## Crystals of two elements compared by longitudinal speed of sound, bulk modulus and Debye temperature

This table collects 10 crystals of two elements together with their longitudinal speed of sound, bulk modulus and Debye temperature. The values come from calculations with PET-OMAD-S, run in UPET 0.3.1.

```
crystal           longitudinal speed of sound (km/s)  bulk modulus (GPa)  elastic Debye temperature (K)
NiRu (P4/mmm)                                    6.3               272.5                         491.14
VCr (CsCl type)                                  6.0               209.5                         334.25
PdRu (P4/mmm)                                    5.9               262.1                         443.33
FeAs2 (Pnnm)                                     5.9               142.3                         466.05
PtRu (P4/mmm)                                    5.5               301.4                         418.84
InP (WC type)                                    4.2                70.3                         242.38
LiAg7 (Fm-3m)                                    3.9               101.0                         255.59
LaY (P4/mmm)                                     2.8                30.4                         142.81
SrI2 (fluorite)                                  2.7                22.4                         128.24
Rb3As (P6_3/mmc)                                 2.3                11.0                         118.20
```

- The highest Debye temperature belongs to NiRu (491.14 K), and the lowest to Rb3As (118.20 K).
- There is a tendency here: a higher Debye temperature usually goes along with a higher longitudinal speed of sound.
- The trend is not followed by PdRu and VCr. The Debye temperature of PdRu is higher (443.33 K, against 334.25 K for VCr), while the longitudinal speed of sound of PdRu, at 5.9 km/s, is lower than the 6.0 km/s of VCr.
- On average, the Debye temperature is 451.10 K for the 3 crystals that contain ruthenium and 241.07 K for the remaining ones.
- Look at the series NiRu 491.14 K, PdRu 443.33 K, PtRu 418.84 K. Only one element is swapped, each time for the next one down its group, and the Debye temperature goes down every time.